The table lists Young's modulus and bulk modulus for 12 crystals of space group P6/mmm, all calculated with MACE-MPA-0 in MACE 0.3.16.

\begin{tabular}{lrr}
\hline
crystal & Young's modulus (GPa) & bulk modulus (GPa) \\
\hline
MnCoGe2 & 194.3 & 132.8 \\
NbCo6Ge6 & 201.8 & 176.5 \\
In2Ni3Ag & 91.2 & 93.8 \\
MgCo6Sn6 & 123.1 & 119.0 \\
CoRuSn2 & 150.1 & 138.5 \\
HfB2 & 521.2 & 242.0 \\
NbIr6Ge6 & 150.3 & 235.1 \\
NbRh6Ge6 & 178.3 & 187.4 \\
LaMg2Al3 & 93.0 & 56.8 \\
Al2Mo & 149.7 & 160.4 \\
MgCo6Si6 & 233.8 & 178.9 \\
GaRh3Ge2 & 178.2 & 153.5 \\
\hline
\end{tabular}

In most pairs of crystals, the one with the higher bulk modulus also had the higher Young's modulus. Against this tendency, NbIr6Ge6 had a higher bulk modulus than MnCoGe2 (235.1 GPa and 132.8 GPa) but a lower Young's modulus (150.3 GPa and 194.3 GPa). With one element moving down its group, as in NbCo6Ge6 176.5 GPa, NbRh6Ge6 187.4 GPa, NbIr6Ge6 235.1 GPa, the bulk modulus rose every time.